### Mean nearest-neighbour distance and surface energy for a set of films with (001) faces

For 9 films with (001) faces, we collect here the mean nearest-neighbour distance and surface energy as obtained from MACE-MPA-0 calculations carried out in MACE.

| crystal | crystal structure | film | mean nearest-neighbour distance (Å) | surface energy (J/m²) |
|---|---|---|---|---|
| Sr(001) | fcc | 18.0 Å | 4.2510 | 0.281 |
| AuSb2(001) | Pa-3 | 10.0 Å | 2.7509 | 0.349 |
| Al3Fe2(001) | I4/mmm | 14.2 Å | 2.4342 | 1.136 |
| TiSiGe(001) | C2/c | 4.3 Å | 2.5771 | 1.467 |
| ScTaO4(001) | P2_1 | 5.1 Å | 1.9508 | 1.517 |
| NbPt2(001) | Immm | 4.2 Å | 2.8306 | 1.887 |
| IrO2(001) | rutile | 8.0 Å | 1.9189 | 2.235 |
| NiB(001) | Cmcm | 10.4 Å | 1.9421 | 2.834 |
| CoNi(001) | Pmmn | 4.3 Å | 2.3738 | 3.031 |

Crystals with a higher surface energy tend to have a smaller mean nearest-neighbour distance. Not every pair follows this pattern. Although NbPt2(001) has a higher surface energy than Al3Fe2(001), 1.887 J/m² versus 1.136 J/m², its mean nearest-neighbour distance of 2.8306 Å is larger than that of Al3Fe2(001), which is 2.4342 Å.